Collected here are the band gap, mean nearest-neighbour distance and lattice parameter c of 6 crystals of space group P4_2/mnm. None of the values is taken from experiment, since each was obtained in a rev-vdW-DF2 calculation with CP2K 2026.2.

| crystal | band gap (eV) | mean nearest-neighbour distance (Å) | c (Å) |
|---|---|---|---|
| NbO2 | 0.00 | 2.03 | 2.934 |
| RuO2 | 0.00 | 1.95 | 3.135 |
| TaO2 | 0.00 | 2.01 | 2.873 |
| HfO2 | 3.96 | 2.07 | 3.211 |
| ZnSe | 1.12 | 2.46 | 4.081 |
| SnO2 | 0.38 | 2.10 | 3.280 |

The lattice parameter c of ZnSe, 4.081 Å, is the largest in the set, whereas that of TaO2, 2.873 Å, is the smallest. On the whole, the lattice parameter c is larger where the mean nearest-neighbour distance is larger, even if not every pair of crystals follows this pattern. Not all crystals follow the trend, as NbO2 and RuO2 show. The mean nearest-neighbour distance is larger for NbO2 (2.03 Å versus 1.95 Å), but the lattice parameter c of NbO2, 2.934 Å, is smaller than that of RuO2, 3.135 Å.